## A comparison of lattice parameter a and band gap across crystals of space group R-3m that contain germanium

This table collects calculated lattice parameter a and band gap for 6 crystals of space group R-3m that contain germanium. The calculations were carried out in VASP 6.6.1 with LAK. The mean atomic mass was not calculated but simply worked out from each formula.

```
crystal  mean atomic mass (u)  a (Å)  band gap (eV)
HfGeO4                     53   3.45           2.21
Si3Ge2                     46   3.95           0.76
TiVGe2                     61   3.61           0.00
GeSb2S4                    63   3.50           0.00
MgGeN2                     31   2.97           3.28
ZrGeO4                     38   3.51           2.19
```

There is a general tendency for the band gap to be smaller where the mean atomic mass is higher. One exception concerns HfGeO4 and Si3Ge2. The mean atomic mass is higher for HfGeO4 (53 u) than for Si3Ge2 (46 u), while the band gap of HfGeO4, at 2.21 eV, is larger than that of Si3Ge2, at 0.76 eV.